**A table of sheets that contain sulfur with their band gap, mean nearest-neighbour distance, interlayer binding energy and layer spacing**

We calculated the band gap, mean nearest-neighbour distance, interlayer binding energy and layer spacing of 10 sheets that contain sulfur with r2SCAN+D3(BJ) in VASP, and the table collects the results.

```
crystal                           form  band gap (eV)  mean nearest-neighbour distance (Å)  binding energy of the two layers (J/m²)  layer spacing (Å)
MoTeS             parallel, Te over Mo            0.0                               2.5197                                    0.425             6.6687
BiSbTe2S          parallel, Te over Te            0.7                               2.9262                                    0.319            10.0406
SnTeS             parallel, Te over Te            0.0                               2.7287                                    0.308             6.3477
HfSeS             parallel, Se over Hf            1.0                               2.5792                                    0.287             6.1929
Bi2S3              parallel, S over Bi            1.2                               2.7722                                    0.281             9.5020
GaS                parallel, S over Ga            2.4                               2.3266                                    0.261             7.7813
GaInS2    turned 180°, S over a hollow            1.9                               2.4288                                    0.251             7.9735
SnSeS              parallel, Se over S            1.0                               2.6257                                    0.168             6.8316
SnS2                parallel, S over S            1.9                               2.5664                                    0.164             6.6829
In2SeS          turned 180°, S over Se            1.8                               2.5827                                    0.152             9.0500
```

A mean band gap of 0.2 eV holds for the 3 crystals that contain tellurium, against 1.6 eV for the rest. Crystals with a larger band gap mostly have a lower interlayer binding energy. For GaS and In2SeS, the band gap is 2.4 eV and 1.8 eV, and the interlayer binding energy is 0.261 J/m² and 0.152 J/m². Here the crystal with the larger band gap has the higher interlayer binding energy, against the tendency.